**Volume per atom and density for crystals of space group R3m**

For 11 crystals of space group R3m, the volume per atom and density below were calculated with PET-OMat-S using UPET 0.3.1. The mean atomic mass is taken from the formula, not from any calculation.

| crystal | mean atomic mass (u) | volume per atom (Å³) | density (g/cm³) |
|---|---|---|---|
| Ga7Sb6N | 88 | 27.502 | 5.316 |
| CuCSN | 30 | 17.524 | 2.881 |
| Zr2WSiO8 | 44 | 26.899 | 2.687 |
| Al3CoN | 31 | 12.984 | 3.936 |
| Ge3Pb3C2 | 108 | 22.133 | 8.098 |
| Mg2Zn3O5 | 32 | 12.346 | 4.368 |
| Al3GaAs2P2 | 45 | 22.195 | 3.390 |
| Si6C | 26 | 17.404 | 2.461 |
| MgCdTe2 | 98 | 35.429 | 4.592 |
| Ga2BiAs | 106 | 28.686 | 6.127 |
| TiSi6C7 | 21 | 10.885 | 3.274 |

MgCdTe2 has the largest volume per atom in the table (35.429 Å³), TiSi6C7 the smallest volume per atom (10.885 Å³). Crystals with a higher mean atomic mass mostly have a larger volume per atom. Against this, Ge3Pb3C2 has a higher mean atomic mass than Ga7Sb6N (108 u against 88 u) but a smaller volume per atom (22.133 Å³ against 27.502 Å³). The 4 crystals that contain carbon have a mean volume per atom of 16.986 Å³, the others one of 23.720 Å³.